For 8 sheets that contain sulfur, the ionisation energy, electron affinity and band gap were calculated with rVV10 using Quantum ESPRESSO, and the results are collected in the table below. All structures were first relaxed with PBE+D3(BJ) and then used unchanged in the calculations.

| crystal | form | ionisation energy (eV) | electron affinity (eV) | band gap (eV) |
|---|---|---|---|---|
| PtS2 | 3 layers | 5.57 | 4.993 | 0.57 |
| HfSeS | 3 layers | 5.81 | 5.161 | 0.65 |
| MoS2 | 4 layers | 5.39 | 4.509 | 0.88 |
| Mo2Se3S | 2 layers | 4.96 | 4.005 | 0.95 |
| Sb2S3 | 2 layers | 5.99 | 4.952 | 1.03 |
| WMoS4 | 2 layers | 5.48 | 4.325 | 1.15 |
| WS2 | 2 layers | 5.39 | 4.072 | 1.33 |
| SnS2 | parallel, S over a deeper S | 6.83 | 5.384 | 1.45 |

No clear trend links the band gap to the ionisation energy across this set. At 1.45 eV, the band gap of SnS2 is the largest in the set. At the other end, PtS2 has a band gap of 0.57 eV.